Computed net spin moment per atom and formation energy for crystals that contain titanium

I computed the net spin moment per atom and formation energy for 9 crystals that contain titanium with PBEsol, using Quantum ESPRESSO, and collect the results in the following table. The mean atomic mass is not a result of my calculations. It follows directly from the formula.

```
crystal           net moment per atom (μB)  formation energy (eV/atom)  mean atomic mass (u)
TiCrN2 (P-3m1)                        0.55                     -1.2342                  32.0
NaTiNCl (R3m)                         0.24                     -1.2662                  30.1
TiNiO3 (R-3)                          0.40                     -2.1366                  30.9
Ti2VWO8 (C222)                        0.20                     -2.6330                  38.2
TiMnAl2O6 (R3)                        0.50                     -2.7269                  25.3
TiVO4 (P2_1/m)                        0.17                     -2.7352                  27.1
HfTiNb2O8 (Cmm2)                      0.14                     -2.9560                  45.0
La2TiGaO6 (R-3)                       0.10                     -3.0205                  49.1
HfTi2NbO8 (Cmm2)                      0.07                     -3.1089                  41.3
```

I find the largest net spin moment per atom for TiCrN2 (0.55 μB) and the smallest for HfTi2NbO8 (0.07 μB). In most cases, the crystal with the higher formation energy also has the larger net spin moment per atom.

One counterexample is NaTiNCl compared with TiMnAl2O6. Its formation energy is higher (-1.2662 eV/atom versus -2.7269 eV/atom), while its net spin moment per atom is smaller (0.24 μB versus 0.50 μB). The formation energy is nearly the same for TiMnAl2O6 and TiVO4 (-2.7269 eV/atom and -2.7352 eV/atom), yet their net spin moments per atom differ clearly: 0.50 μB and 0.17 μB.